The volume per atom, formation energy and density of 8 crystals of space group P4/nmm were calculated with SevenNet-l3i5+D3(BJ) in SevenNet, and the results are collected in the following table.

```
crystal      volume per atom (Å³)  formation energy (eV/atom)  density (g/cm³)
BaHgAsF                    22.977                     −1.7800             7.80
BaCdAsF                    23.236                     −1.9149             6.14
BaZnAsF                    21.413                     −1.9316             5.75
MgSnO2                     14.741                     −1.8458             4.93
YClO                       16.765                     −3.1973             4.63
NbPO5                      12.424                     −2.4233             3.89
Na2InH4BrO4                13.511                     −1.3802             3.16
LiHO                        8.365                     −1.5952             1.58
```

No crystal in the table exceeds the volume per atom of BaCdAsF (23.236 Å³), and none falls below that of LiHO (8.365 Å³). Density and volume per atom are positively correlated in this set: crystals whose density is higher mostly have a larger volume per atom. One exception concerns BaHgAsF and BaCdAsF. The density is higher for BaHgAsF (7.80 g/cm³) than for BaCdAsF (6.14 g/cm³), whereas the volume per atom is smaller for BaHgAsF (22.977 Å³) than for BaCdAsF (23.236 Å³). The density is the mean atomic mass divided by the volume per atom. With the mass in u and the volume in Å³, multiplying by 1.6605 gives the density in g/cm³. The 5 crystals that contain oxygen have a mean volume per atom of 13.161 Å³, compared with 22.542 Å³ for the others.